**Calculated maximum atomic spin moment and mean nearest-neighbour distance for crystals of three elements**

Below are maximum atomic spin moment and mean nearest-neighbour distance for 9 crystals of three elements. The values come from PBEsol calculations run in VASP 6.6.1.

```
crystal            max. spin moment of an atom (μB)  mean nearest-neighbour distance (Å)
Hf2VNi (P4/mmm)                               0.189                                 2.75
Eu3In4Ni4 (I-43m)                             6.563                                 2.66
Fe3Ag3Sb2 (P4mm)                              2.512                                 2.65
CaMn2S3 (P-3m1)                               4.239                                 2.59
Fe3Co3Pd (R3)                                 2.593                                 2.46
Al3Co4Ge (Pmmm)                               0.429                                 2.43
Cr4AlS8 (F-43m)                               0.262                                 2.21
Fe2NiB (I-4)                                  1.858                                 2.09
TiFeO4 (I-4m2)                                2.100                                 1.88
```

Of all entries, Hf2VNi shows the largest mean nearest-neighbour distance (2.75 Å) and TiFeO4 the smallest (1.88 Å). No clear link between mean nearest-neighbour distance and maximum atomic spin moment appears here. With mean nearest-neighbour distance values of 2.66 Å and 2.65 Å, Eu3In4Ni4 and Fe3Ag3Sb2 are almost alike. In maximum atomic spin moment they are not: 6.563 μB against 2.512 μB.